The outward shift of the neighbours and maximum shift of a host atom of carbon vacancies in crystals that contain carbon

This table gives the outward shift of the neighbours and maximum shift of a host atom of 8 carbon vacancies in crystals that contain carbon. The figures were calculated, using PBE within GPAW.

| crystal | crystal structure | defect | mean outward shift of neighbours (Å) | max. shift of a host atom (Å) |
|---|---|---|---|---|
| CaMgC4 | Cm | C vacancy (site 4 of 4), cell of 23 atoms | -0.808 | 0.815 |
| Si6SnC | P-42m | C vacancy, cell of 31 atoms | -0.009 | 0.407 |
| Si6Ge5C | Pmm2 | C vacancy, cell of 47 atoms | -0.020 | 0.353 |
| Si4SnC5 | Imm2 | C vacancy (next to 2 Si and 2 Sn), cell of 29 atoms | -0.034 | 0.207 |
| Ge4SnC3 | P3m1 | C vacancy (site 3 of 3), cell of 31 atoms | 0.159 | 0.159 |
| TaNb2C3 | I4/mmm | C vacancy (next to 5 Nb and 1 Ta), cell of 29 atoms | 0.106 | 0.127 |
| Hf2Ti3NbC6 | C2/m | C vacancy (next to 2 Hf, 1 Nb and 3 Ti), cell of 23 atoms | 0.072 | 0.126 |
| TaC | rock salt | C vacancy, cell of 31 atoms | 0.040 | 0.040 |

Of the crystals listed, the C vacancy in CaMgC4 has the largest maximum shift of a host atom (0.815 Å) and the C vacancy in TaC the smallest (0.040 Å). The maximum shift of a host atom and the outward shift of the neighbours tend to move in opposite directions: a larger maximum shift of a host atom mostly goes with a smaller outward shift of the neighbours. One case running against this is the C vacancy in Ge4SnC3, whose maximum shift of a host atom (0.159 Å) exceeds that of the C vacancy in TaC (0.040 Å) while its outward shift of the neighbours (0.159 Å) is larger than that of the C vacancy in TaC (0.040 Å).